None of the values below were measured. The elastic constant C12, elastic constant C13 and Young's modulus of these 11 crystals of space group P6_3/mmc were calculated with PBEsol in VASP. Unlike the other columns, the mean atomic mass needs no calculation, since the formula alone fixes it.

```
crystal	C12 (GPa)	C13 (GPa)	mean atomic mass (u)	Young's modulus (GPa)
NbMnC2	230.2	223.39	42.97	436
TiMoN2	222.2	173.47	42.96	523
Zr2RuN	115.7	139.28	74.38	226
TiAlAg	91.4	74.36	60.91	154
Ti3Al	92.2	68.98	42.65	155
LiNbS2	54.1	40.00	40.99	153
NaNbS2	52.1	39.53	45.00	131
KNbS2	51.1	35.63	49.03	124
NaLiS	29.2	20.36	20.66	57
SrIF	39.5	19.98	77.84	58
Na2Pt	39.0	12.65	80.35	29
```

Looking at elastic constant C13 alone, NbMnC2 leads with 223.39 GPa, and Na2Pt trails with 12.65 GPa. As a rule, elastic constant C13 and Young's modulus rise together in this table. The tendency has exceptions, among them NbMnC2 and TiMoN2. Although the elastic constant C13 of NbMnC2 is higher, at 223.39 GPa against 173.47 GPa, its Young's modulus is lower: 436 GPa against 523 GPa. Along LiNbS2 40.00 GPa, NaNbS2 39.53 GPa, KNbS2 35.63 GPa, with a single element moving down its group, the elastic constant C13 goes down without a break. Among the 3 crystals that contain sodium, the mean elastic constant C13 is 24.18 GPa. For all the others it is 96.89 GPa.